## Crystals that contain molybdenum: mean nearest-neighbour distance and density

This table collects calculated mean nearest-neighbour distance and density for 10 crystals that contain molybdenum, obtained with rVV10 in VASP 6.6.1. The mean atomic mass is taken from the formula, so it is not an output of the calculations.

```
crystal,structure,mean nearest-neighbour distance (Å),mean atomic mass (u),density (g/cm³)
WMoTe2Se2,P3m1,2.664,115.49,7.976
MoTeSe,P6_3mc,2.647,100.84,7.016
NbMoTeSe3,P3m1,2.644,92.23,6.521
Ti3MoSe8,P-6m2,2.596,72.61,5.360
VMoBr6,P-31m,2.578,78.29,4.622
V3MoSe8,P-6m2,2.540,73.38,5.737
Mo2TeSeS2,P3m1,2.524,77.10,6.059
WMoTeS3,P3m1,2.502,83.93,6.846
MoSeS,P3m1,2.497,68.99,5.807
MoS3,Cmcm,2.254,48.03,3.545
```

Among these crystals, the mean nearest-neighbour distance is largest for WMoTe2Se2 (2.664 Å) and smallest for MoS3 (2.254 Å). The mean nearest-neighbour distance and the mean atomic mass tend to rise together: a larger mean nearest-neighbour distance usually goes with a higher mean atomic mass. Ti3MoSe8 goes against this tendency: its mean nearest-neighbour distance is larger than that of WMoTeS3 (2.596 Å against 2.502 Å), yet its mean atomic mass is lower (72.61 u against 83.93 u).

Some of the crystals considered here exist only on paper, and the calculations do not show whether all of them can be made.